## Calculated elastic constant C44, formation energy and estimated Vickers hardness of crystals of space group P3m1

I calculated the elastic constant C44, formation energy and estimated Vickers hardness of 9 crystals of space group P3m1 with PET-OMat-S+D3(BJ), using UPET, and collected the results in the table below.

| crystal | C44 (GPa) | formation energy (eV/atom) | estimated Vickers hardness (GPa) |
|---|---|---|---|
| AlBN2 | 126.22 | -1.089 | 21 |
| AlGaPN | 43.93 | -0.439 | 8 |
| Ga2InP3 | 34.60 | -0.301 | 6 |
| Al2GaIn3P6 | 32.41 | -0.322 | 6 |
| Ga2InAs3 | 26.97 | -0.224 | 5 |
| Al3In3As5P | 27.04 | -0.272 | 5 |
| Ga4In2Sb3As3 | 24.34 | -0.138 | 4 |
| GaIn5As5P | 24.01 | -0.174 | 4 |
| Ga2InSb3 | 20.48 | -0.049 | 3 |

On the whole, a higher estimated Vickers hardness goes with a lower formation energy in this table. Calculations of this kind do not show whether all of these crystals can be made, and some of them exist only on paper.